## Computed band gap, electron affinity and ionisation energy for a set of films with (001) faces

The table lists the band gap, electron affinity and ionisation energy of 6 films with (001) faces, which I calculated with MS2 in GPAW 26.7.0. Before these calculations, the structures were relaxed with PBEsol.

```
crystal,crystal structure,film,band gap (eV),electron affinity (eV),ionisation energy (eV)
Ti3Se2O4(001),–,"7 Å, Se at the surface",0.87,5.48,6.353
Ti3S2O4(001),–,"7 Å, S at the surface",1.37,5.73,7.103
Al2Ga2GeO8(001),C2/m,22.9 Å,1.81,5.12,6.931
TiO2(001),–,"7 Å, O at the surface",1.92,4.35,6.276
Ge(001),diamond,"5.7 Å, H-capped",2.25,3.08,5.332
TiGeO4(001),I4_1/a,10.2 Å,2.95,4.47,7.424
```

The electron affinity and the band gap tend to run against each other: a larger electron affinity mostly comes with a smaller band gap. An exception to this tendency: Ti3S2O4(001) has an electron affinity of 5.73 eV, above the 5.48 eV of Ti3Se2O4(001), but its band gap (1.37 eV) is larger than that of Ti3Se2O4(001) (0.87 eV).